# Computed density of states near the Fermi level and maximum atomic spin moment for a set of point defects in crystals that contain cobalt

This table contains 19 point defects in crystals that contain cobalt. Their density of states near the Fermi level and maximum atomic spin moment were not taken from experiment but calculated with LDA in VASP.

```
crystal     crystal structure                                                                                              defect  DOS within 0.4 eV of the Fermi level (states/eV per atom)  max. spin moment of an atom (μB)
CoO                      R-3m                                                                          Fe-doped, cell of 28 atoms                                                      0.761                               3.1
HfMnCoNi                F-43m                                                                                            12.5% Fe                                                      0.926                               2.9
MnCoNi3Pt3              P-4m2                                                                 Pt-on-Co antisite, cell of 32 atoms                                                      1.371                               2.8
MnCo2Si               Heusler                                                                        Mn vacancy, cell of 31 atoms                                                      0.543                               2.7
Fe3CoNi8                 P2/m                                               Fe vacancy (next to 2 Co and 10 Ni), cell of 23 atoms                                                      0.984                               2.6
Sr2FeCoO6               Fm-3m                                                                 Co-on-Fe antisite, cell of 40 atoms                                                      0.485                               2.5
Fe3CoNiPt                P3m1                             Co-on-Fe antisite (next to 3 Co, 6 Fe, 3 Ni and 2 Pt), cell of 36 atoms                                                      1.030                               2.5
FeCo2Pt                  C2/m                                                                                            12.5% Ni                                                      1.248                               2.3
MnFeCoSi                F-43m                                                                 Mn-on-Co antisite, cell of 32 atoms                                                      1.089                               2.2
Fe3Co                    R-3m                                                                                              20% Zn                                                      1.063                               2.2
Co2Ni2Pd                 I4mm                                                                          Ag-doped, cell of 25 atoms                                                      1.254                               1.7
Co3Pd                    Pmm2                                                                          Ni-doped, cell of 32 atoms                                                      1.002                               1.7
Fe3CoB2                  Fmm2  Fe vacancy (next to 4 B, 3 Co and 8 Fe), +1.6% biaxial strain in the (010) plane, cell of 23 atoms                                                      1.030                               1.6
CoNiCu                   P3m1                                                                 Co-on-Cu antisite, cell of 27 atoms                                                      1.142                               1.5
NbAlCo6                P4/mmm                                                                 Al-on-Nb antisite, cell of 32 atoms                                                      1.426                               0.6
Fe2CoNiB4                  Pm                                                                                            12.5% Al                                                      0.570                               0.6
Al6Co                    R-3m                                                                          Sn-doped, cell of 28 atoms                                                      0.510                               0.3
TiFeCoRe                 P4mm                                                                                              25% Hf                                                      1.382                               0.3
Al8Co3Ir5                Amm2                                                                                              10% Pd                                                      0.332                               0.0
```

The density of states near the Fermi level ranges from 0.332 states/eV per atom for Al8Co3Ir5 with 10% Pd to 1.426 states/eV per atom for the Al-on-Nb antisite in NbAlCo6. No clear relation between the density of states near the Fermi level and the maximum atomic spin moment is seen in this table.